Calculated formation energy, lattice parameter c, Grüneisen parameter and c-axis thermal expansion coefficient at 300 K of crystals of the WC type

Calculations with PET-OMAD-S in UPET have now been completed for 14 crystals of the WC type, and the table presents the resulting formation energy, lattice parameter c, Grüneisen parameter and c-axis thermal expansion coefficient at 300 K.

```
crystal  formation energy (eV/atom)   c (Å)  Grüneisen parameter at 300 K  c-axis thermal expansion coefficient at 300 K (×10⁻⁶/K)
VN                          -1.4139  2.6212                           1.5                                                        8
NbN                         -1.3511  2.8592                           1.7                                                        4
TaC                         -0.2549  2.8601                           1.8                                                        8
NbC                         -0.2527  2.8640                           1.7                                                       10
TaN                         -1.3557  2.8694                           1.7                                                        4
WN                          -0.2957  2.8809                           2.0                                                       -2
TiS                         -1.6588  3.1841                           1.5                                                        8
WP                          -0.4885  3.1954                           1.4                                                        9
YTe                         -1.4044  3.9756                           1.4                                                       13
CuIr                         0.0996  4.2520                           2.4                                                       14
CuPt                        -0.1413  4.2773                           2.6                                                       13
CuRu                         0.3172  4.3049                           1.9                                                       15
IrRu                        -0.0183  4.3118                           2.4                                                        9
LiIr                        -0.1768  4.3575                           1.8                                                       26
```

The table shows a tendency for Grüneisen parameter and formation energy to increase together, though not without exceptions. This does not hold for CuPt and CuRu. The Grüneisen parameter is 2.6 for CuPt and 1.9 for CuRu, while the formation energy is -0.1413 eV/atom and 0.3172 eV/atom, so the formation energy of CuPt is lower. The formation energy follows no uniform direction along the series VN -1.4139 eV/atom, NbN -1.3511 eV/atom, TaN -1.3557 eV/atom, although only one element is replaced down its group. For the 3 entries that contain copper, the mean formation energy amounts to 0.0918 eV/atom, as against -0.7883 eV/atom for the remainder.